**Computed Debye temperature and elastic constant C11 of crystals that contain oxygen**

The calculations covered 11 crystals that contain oxygen. They were done in UPET with PET-OMAD-S. The table records the Debye temperature and elastic constant C11 for each.

```
crystal      structure  elastic Debye temperature (K)  C11 (GPa)
Li7SbO6             R3                            660        166
K3W4O12          Im-3m                            594        491
OsO3         ReO3 type                            583        606
RbW2O6           Fm-3m                            583        515
SiO2            P3_221                            550         80
Ba2NbAlO6        Fm-3m                            548        257
InAsO4          I4_1/a                            423        285
GaIn3Cd2O8        R-3m                            339        210
Ba3In2Cl2O5     I4/mmm                            291        130
Na2HgO2         I4/mmm                            287         79
NaIO4           I4_1/a                            232         48
```

A higher Debye temperature generally went with a higher elastic constant C11. This was a tendency, not a strict rule. Compare Li7SbO6 with InAsO4. The Debye temperature of Li7SbO6 was 660 K, that of InAsO4 was 423 K. The elastic constant C11 came to 166 GPa and 285 GPa. So the elastic constant C11 of Li7SbO6 was lower, against the tendency. The 3 crystals that contain indium had a mean Debye temperature of 351 K. The others averaged 505 K.